We take 10 crystals that contain aluminium and compare their formation energy, elastic constant C13 and elastic constant C11, calculated with PBEsol using the unnamed code.

| crystal | structure | formation energy (eV/atom) | C13 (GPa) | C11 (GPa) |
|---|---|---|---|---|
| AlGaInN3 | P3m1 | −0.589 | 90 | 295.87 |
| AlGaInAs3 | P3m1 | −0.292 | 35 | 116.19 |
| AlGaS3 | R-3 | −0.848 | 56 | 169.64 |
| Cr4AlGa | P4/nmm | −0.090 | 139 | 361.07 |
| AlCuRu2 | I-4m2 | −0.082 | 214 | 286.09 |
| NbAlRh2 | P4/mmm | −0.785 | 172 | 395.24 |
| TiTaAl2 | P4/mmm | −0.316 | 98 | 287.96 |
| Al4PN3 | P3m1 | −1.011 | 97 | 250.11 |
| BaAlSi | P-6m2 | −0.416 | 24 | 120.20 |
| Al3CuAg | P3m1 | −0.069 | 57 | 159.83 |

NbAlRh2 has the highest elastic constant C11 in the table, 395.24 GPa, while AlGaInAs3 has the lowest, 116.19 GPa. As the elastic constant C13 goes up, the elastic constant C11 mostly goes up with it. The trend fails for AlCuRu2 and AlGaInN3. AlCuRu2 leads in elastic constant C13, 214 GPa to 90 GPa, and yet its elastic constant C11 of 286.09 GPa is lower than the 295.87 GPa of AlGaInN3.